I computed distance to the site's neighbours and change in volume per atom for 7 point defects in crystals that contain magnesium with PBE, using Quantum ESPRESSO. The results are in the table.

| crystal | crystal structure | defect | mean distance to neighbours (Å) | change in volume (%) |
|---|---|---|---|---|
| Mg6ZnSnO8 | C2/m | 16.7% Al | 1.94 | 1.391 |
| Mg3ZnO4 | P4/mmm | N-doped, +1.6% biaxial strain in the (001) plane, cell of 32 atoms | 2.12 | -0.325 |
| Mg2Zn3O5 | R3m | F-doped, cell of 30 atoms | 2.22 | 2.074 |
| MgZnO2 | P3m1 | 12.5% La | 2.25 | 5.612 |
| Mg3ZnS4 | Pm-3m | 8.33% In | 2.64 | 1.757 |
| Y2MgSe4 | spinel | 25% Hf | 2.74 | -3.428 |
| Mg2Sc | I4_1/amd | 12.5% In | 3.37 | 0.445 |

The distance to the site's neighbours does not track the change in volume per atom here, as far as I can see. The change in volume per atom is largest for MgZnO2 with 12.5% La, with 5.612 %, and smallest for Y2MgSe4 with 25% Hf, with -3.428 %. The 4 crystals that contain oxygen have a mean change in volume per atom of 2.188 %. The others average -0.409 %.